**Calculated density of states near the Fermi level and surface energy across films that contain silver**

Below are 6 films that contain silver. For each one the table gives the density of states near the Fermi level and surface energy, as calculated with r2SCAN in VASP 6.6.1.

```json
[
  {"crystal": "CaAg(100)", "crystal structure": "Cmcm", "film": "8.2 Å", "DOS within 0.2 eV of the Fermi level (states/eV per atom)": 0.62, "surface energy (J/m²)": 0.733},
  {"crystal": "Th2Ag(101)", "crystal structure": "I4/mcm", "film": "11.3 Å", "DOS within 0.2 eV of the Fermi level (states/eV per atom)": 1.27, "surface energy (J/m²)": 1.261},
  {"crystal": "ZnCuAgPt(110)", "crystal structure": "Pmm2", "film": "11.2 Å", "DOS within 0.2 eV of the Fermi level (states/eV per atom)": 0.36, "surface energy (J/m²)": 1.168},
  {"crystal": "Ag3Pd(11-20)", "crystal structure": "P-6m2", "film": "7.0 Å", "DOS within 0.2 eV of the Fermi level (states/eV per atom)": 0.43, "surface energy (J/m²)": 1.220},
  {"crystal": "Ag2Mo3(100)", "crystal structure": "C2/m", "film": "13.6 Å", "DOS within 0.2 eV of the Fermi level (states/eV per atom)": 0.64, "surface energy (J/m²)": 2.590},
  {"crystal": "YMgAg(10-10)", "crystal structure": "P-62m", "film": "19.6 Å", "DOS within 0.2 eV of the Fermi level (states/eV per atom)": 0.88, "surface energy (J/m²)": 1.244}
]
```

Crystals with a higher surface energy tend to have a higher density of states near the Fermi level as well, though there are exceptions. Counterexample: ZnCuAgPt(110), surface energy 1.168 J/m², density of states near the Fermi level 0.36 states/eV per atom, against CaAg(100), surface energy 0.733 J/m², density of states near the Fermi level 0.62 states/eV per atom. The surface energy is higher for ZnCuAgPt(110), the density of states near the Fermi level lower.